### Effective electron mass and formation energy of crystals of four elements

The effective electron mass and formation energy listed here for 6 crystals of four elements are calculated values (vdW-DF3-opt1, Quantum ESPRESSO 7.5). The mean atomic mass follows directly from each formula and is not an output of the calculations.

```
crystal,electron mass (mₑ),formation energy (eV/atom),mean atomic mass (u)
Al2GaAg3Se6 (C2),0.064,-0.493,77
AlB2SbP2 (P3m1),0.383,-0.021,39
Be2SiSnP4 (I-4),0.320,-0.323,36
Ag2AsPN4 (I-4),0.287,0.139,47
Ga4SiGeSe2 (I-4),0.041,-0.267,67
MgAg2GeSe4 (I-4),0.075,-0.439,79
```

- Sorting by mean atomic mass roughly reverses the order by effective electron mass, with smaller effective electron masses mostly among crystals of higher mean atomic mass.
- The tendency fails for MgAg2GeSe4 compared with Ga4SiGeSe2. Its mean atomic mass is higher (79 u against 67 u), but its effective electron mass is larger (0.075 mₑ against 0.041 mₑ).
- The effective electron mass is largest for AlB2SbP2 (0.383 mₑ) and smallest for Ga4SiGeSe2 (0.041 mₑ).